Data for crystals with the zinc-blende structure: band gap, density and lattice parameter a

This table holds calculated band gap, density and lattice parameter a for 12 crystals with the zinc-blende structure. I ran the calculations in Quantum ESPRESSO 7.5 at the PBE level. Unlike the other columns, the mean atomic mass comes from the formula, not from the calculations.

| crystal | band gap (eV) | density (g/cm³) | mean atomic mass (u) | a (Å) |
|---|---|---|---|---|
| RuSi | 0.30 | 5.7 | 64.58 | 5.3157 |
| TlI | 2.65 | 4.4 | 165.64 | 7.9371 |
| TlBi | 0.00 | 8.0 | 206.68 | 6.9918 |
| WC | 0.00 | 12.5 | 97.93 | 4.7019 |
| NbC | 0.00 | 6.2 | 52.46 | 4.8362 |
| PbTe | 0.62 | 5.7 | 167.40 | 7.3270 |
| LiBr | 4.93 | 2.8 | 43.42 | 5.8972 |
| WP | 0.00 | 9.0 | 107.41 | 5.4212 |
| HfC | 0.30 | 9.9 | 95.25 | 5.0421 |
| HgO | 0.00 | 9.6 | 108.29 | 5.3034 |
| InBi | 0.00 | 6.7 | 161.90 | 6.8572 |
| CsCl | 4.33 | 2.3 | 84.18 | 7.8123 |

No crystal here has a lattice parameter a above that of TlI (7.9371 Å) or below that of WC (4.7019 Å). In most pairs of crystals, the one with the larger lattice parameter a has the lower density.

One deviation concerns TlBi and RuSi: with 6.9918 Å against 5.3157 Å, TlBi has the larger lattice parameter a, yet its density, 8.0 g/cm³, is higher than the 5.7 g/cm³ of RuSi. I split the table into the 3 crystals that contain carbon and the others. The mean lattice parameter a is 4.8601 Å for the first group and 6.5403 Å for the second.